Band gap, effective electron mass and effective hole mass of crystals of four elements

This table holds band gap, effective electron mass and effective hole mass for 10 crystals of four elements. The calculations used GLLB-SC as implemented in GPAW 26.7.0. The relaxed structures come from rev-vdW-DF2. Mean atomic masses come from the formulas, not from the calculations.

| crystal | structure | band gap (eV) | electron mass (mₑ) | mean atomic mass (u) | hole mass (mₑ) |
|---|---|---|---|---|---|
| WMoSe3S | P3m1 | 1.16 | 0.727 | 91 | 0.9 |
| WMoTeSe3 | P3m1 | 1.04 | 0.716 | 107 | 1.2 |
| WMoTe2Se2 | P-6m2 | 0.96 | 0.440 | 115 | 0.8 |
| Ge3PbSe2S2 | Imm2 | 0.71 | 0.339 | 81 | 0.1 |
| Ge4TeSeS2 | Pc | 0.97 | 0.326 | 70 | 0.3 |
| GeBi3SbS7 | P3m1 | 1.17 | 0.287 | 87 | 0.5 |
| AlInTeSe | P3m1 | 1.14 | 0.164 | 87 | 0.4 |
| GeBi3SbTe7 | P3m1 | 0.71 | 0.138 | 143 | 0.1 |
| GeBi2Sb2Te7 | P3m1 | 0.56 | 0.138 | 136 | 0.1 |
| Sn2BiSb3Te8 | Cm | 0.39 | 0.120 | 131 | 0.1 |

Of all crystals here, GeBi3SbS7 has the largest band gap (1.17 eV) and Sn2BiSb3Te8 the smallest band gap (0.39 eV). Where the effective hole mass is larger, the band gap is usually larger too. Not all crystals follow this. WMoTeSe3 has a larger effective hole mass than GeBi3SbS7, 1.2 mₑ against 0.5 mₑ. Its band gap, 1.04 eV, is still smaller than the 1.17 eV of GeBi3SbS7. WMoTe2Se2 and AlInTeSe are also an exception. WMoTe2Se2 has the larger effective hole mass (0.8 mₑ against 0.4 mₑ), but its band gap is smaller: 0.96 eV against 1.14 eV. The mean band gap is 1.00 eV for the 6 crystals that contain selenium and 0.71 eV for the rest.